Below are the maximum zone-centre phonon frequency without LO shift, minimum optical phonon frequency and density of 14 crystals that contain sulfur, all calculated with PBEsol in CP2K.

| crystal | max. phonon at Γ, no LO shift (cm⁻¹) | min. optical phonon at Γ (cm⁻¹) | density (g/cm³) |
|---|---|---|---|
| Cd2SeS (P4/mmm) | 199.34 | 50.6 | 6.542 |
| Zn4Se3S (Pm-3m) | 187.91 | -182.9 | 6.123 |
| Sn2TeS (P4/mmm) | 113.33 | -102.1 | 5.708 |
| In2TeS (Fmmm) | 300.75 | -40.4 | 5.650 |
| Ni2SeS (P3m1) | 385.62 | 54.8 | 5.639 |
| Zr2SiGeS2 (P-4m2) | 324.13 | 129.5 | 5.630 |
| HfSnS4 (Imma) | 329.31 | 23.5 | 5.126 |
| HfSnSe2S2 (C2) | 351.19 | 33.6 | 4.932 |
| CdCuAgSiS4 (I-4) | 488.35 | 44.9 | 4.513 |
| HfTiSe2S2 (C2) | 407.41 | 46.5 | 4.506 |
| LiInS2 (I4_1/amd) | 307.39 | 60.5 | 4.093 |
| TiSnS4 (Imma) | 354.80 | -120.0 | 3.773 |
| Al2GaInS6 (P-3m1) | 482.77 | -90.7 | 3.612 |
| Si2GeS6 (C222) | 562.48 | -57.9 | 2.181 |

On the whole, the maximum zone-centre phonon frequency without LO shift falls as the density rises in this table. Ni2SeS doesn't follow this. Its density is higher than that of LiInS2 (5.639 g/cm³ against 4.093 g/cm³), yet its maximum zone-centre phonon frequency without LO shift, 385.62 cm⁻¹, is higher than the 307.39 cm⁻¹ of LiInS2. Averaged over the 5 crystals that contain selenium, the density comes to 5.548 g/cm³. For the rest it is 4.476 g/cm³. Of all the crystals here, Cd2SeS has the highest density (6.542 g/cm³) and Si2GeS6 the lowest (2.181 g/cm³).

The table lists phonon frequencies, with imaginary ones written as negative numbers. A negative value therefore tells us the structure is unstable in this form. Keep in mind that some of these crystals exist only on paper, and the calculations say nothing about whether each one can be made.